I computed band gap on the k-point mesh and maximum atomic spin moment for 13 crystals of space group C2/c that contain fluorine with r2SCAN, using VASP. The results are in the table. The geometries come from an earlier PBE+U relaxation. Zero stands for any gap under 0.1 eV. Not all of these crystals are known to be makeable. Some are only hypothetical, and calculations like these do not settle the question.

| crystal | gap on the k-point mesh (eV) | max. spin moment of an atom (μB) |
|---|---|---|
| SrInFeF7 | 0.7 | 3.7 |
| ScVO2F2 | 0.8 | 1.9 |
| LiFe2PbF9 | 2.4 | 4.3 |
| CsCoCuF5 | 0.5 | 2.8 |
| VAsO4F | 0.8 | 1.0 |
| MgFeF5 | 2.5 | 4.3 |
| FeSO4F | 2.0 | 4.2 |
| LiCrFeF6 | 0.6 | 3.8 |
| FeNiF5 | 1.6 | 4.3 |
| CoRhF5 | 1.0 | 2.8 |
| VTeO4F | 0.7 | 1.8 |
| KFeNiF6 | 1.2 | 4.3 |
| LiNi2PbF9 | 0.0 | 1.8 |

Crystals that contain iron (7 of them) show a mean maximum atomic spin moment of 4.1 μB. The others show 2.0 μB. Where the band gap on the k-point mesh is larger, the maximum atomic spin moment is mostly larger as well. One exception: VAsO4F has a larger band gap on the k-point mesh than CsCoCuF5, 0.8 eV against 0.5 eV, but its maximum atomic spin moment is smaller, 1.0 μB against 2.8 μB.